We ran r2SCAN calculations in GPAW for 17 crystals that contain selenium. The table shows the resulting volume per atom and band gap.

<table>
<tr><th>crystal</th><th>structure</th><th>volume per atom (Å³)</th><th>band gap (eV)</th></tr>
<tr><td>FeSe2</td><td>Pnnm</td><td>16.5</td><td>0.77</td></tr>
<tr><td>Hf2SeS</td><td>Imm2</td><td>18.3</td><td>0.00</td></tr>
<tr><td>NbSe</td><td>Pm-3m</td><td>21.3</td><td>0.00</td></tr>
<tr><td>MgHg2Se2S</td><td>P3m1</td><td>22.0</td><td>0.00</td></tr>
<tr><td>ZnSe</td><td>P3m1</td><td>22.6</td><td>1.92</td></tr>
<tr><td>GaSe</td><td>I4/mcm</td><td>23.6</td><td>0.26</td></tr>
<tr><td>La2TiAlSe6</td><td>Fm-3m</td><td>24.1</td><td>0.00</td></tr>
<tr><td>In2TeSe</td><td>P4/mmm</td><td>25.9</td><td>0.00</td></tr>
<tr><td>ZnCd3Se3S</td><td>Amm2</td><td>26.2</td><td>1.01</td></tr>
<tr><td>Zn3HgTe2Se2</td><td>Pmm2</td><td>27.0</td><td>0.78</td></tr>
<tr><td>RbScSe2</td><td>R-3m</td><td>27.6</td><td>1.78</td></tr>
<tr><td>InAgSe2</td><td>R3m</td><td>28.3</td><td>0.00</td></tr>
<tr><td>CaZnCdSe3</td><td>P3m1</td><td>28.6</td><td>1.46</td></tr>
<tr><td>Sn2Sb2Se5</td><td>Cm</td><td>28.7</td><td>0.00</td></tr>
<tr><td>CdHg3Se4</td><td>P-43m</td><td>29.5</td><td>0.00</td></tr>
<tr><td>ZnPbSe2</td><td>P-4m2</td><td>30.1</td><td>0.65</td></tr>
<tr><td>CsRbMgSe2</td><td>P-4m2</td><td>35.5</td><td>1.84</td></tr>
</table>

CsRbMgSe2 has the largest volume per atom, at 35.5 Å³. FeSe2 has the smallest volume per atom, at 16.5 Å³. The band gap and the volume per atom show no clear relation in this table. The band gap of FeSe2 is 0.77 eV, close to the 0.78 eV of Zn3HgTe2Se2. Yet the volume per atom is 16.5 Å³ for FeSe2 and 27.0 Å³ for Zn3HgTe2Se2.